# Worked example: mean nearest-neighbour distance and surface energy of films with (010) faces

We begin with a table of 11 films with (010) faces, giving the mean nearest-neighbour distance and surface energy of each as calculated with MACE-MPA-0 in the program MACE.

| crystal | crystal structure | film | mean nearest-neighbour distance (Å) | surface energy (J/m²) |
|---|---|---|---|---|
| Ta4V(010) | Fmmm | 6.9 Å | 2.75 | 2.194 |
| SiO2(010) | Pna2_1 | 10.7 Å | 1.60 | 1.875 |
| Ga3AlN4(010) | Cm | 6.3 Å | 1.87 | 1.669 |
| W2Si3Ge(010) | Amm2 | 4.6 Å | 2.55 | 1.652 |
| WSiGe(010) | Pmmn | 16.1 Å | 2.61 | 1.651 |
| PdPtSiGe(010) | Pmc2_1 | 12.3 Å | 2.42 | 1.529 |
| Mg2SiO4(010) | Pbam | 8.8 Å | 1.85 | 1.423 |
| HfTiNbN3(010) | Imm2 | 4.4 Å | 2.17 | 1.387 |
| Ca2SnO4(010) | Pbam | 9.7 Å | 2.15 | 1.294 |
| Al5In(010) | C2/m | 9.1 Å | 2.82 | 0.866 |
| LaTaO4(010) | Cmc2_1 | 7.5 Å | 2.04 | 0.680 |

The surface energy is highest for Ta4V(010) (2.194 J/m²) and lowest for LaTaO4(010) (0.680 J/m²). Setting the surface energy against the mean nearest-neighbour distance, we find no consistent pattern in these crystals. The surface energy hardly distinguishes Ga3AlN4(010) (1.669 J/m²) from WSiGe(010) (1.651 J/m²), yet their mean nearest-neighbour distances differ markedly, at 1.87 Å and 2.61 Å.